Films that contain gallium and their band gap, work function and surface energy

The following table contains calculated values: the band gap, work function and surface energy of 13 films that contain gallium, obtained with PBEsol in GPAW 26.7.0.

```
crystal          crystal structure    film  band gap (eV)  work function (eV)  surface energy (J/m²)
SrZnGaPt(11-20)                R3m   4.4 Å          0.000               2.919                    0.9
Hf2GaSi(100)                Pmn2_1   7.4 Å          0.000               4.113                    2.1
GaAs(0001)                    R-3m  13.3 Å          0.000               4.083                    1.2
GaPd2(001)                    Pnma  11.7 Å          0.000               4.581                    1.7
SrGaCu2(11-20)                R-3m   4.2 Å          0.000               3.311                    1.0
GaIn2Sb3(010)                 Imm2   6.8 Å          0.000               4.530                    0.5
AlGaCu(110)           half-Heusler   6.1 Å          0.000               4.541                    1.3
Li2GaIr(110)                 F-43m  10.5 Å          0.000               3.894                    1.2
Zr2GaSb(010)                  Amm2   5.8 Å          0.000               3.859                    1.9
AlGa(010)                       Cm   4.5 Å          0.000               4.357                    0.9
Ga4Ni3(001)                   C2/m  13.7 Å          0.000               4.437                    1.3
NbGaSi2(001)                  P2_1   5.0 Å          0.000               4.689                    1.1
Li3Ga2(0001)                  R-3m   9.2 Å          0.000               4.226                    1.9
```

Hf2GaSi(100) shows the highest surface energy in the table (2.1 J/m²), while the lowest belongs to GaIn2Sb3(010) (0.5 J/m²). In this table, the work function and the surface energy show no clear relation. With work function values of 4.581 eV and 4.530 eV, GaPd2(001) and GaIn2Sb3(010) are close in this respect. Their surface energies, 1.7 J/m² and 0.5 J/m², are not.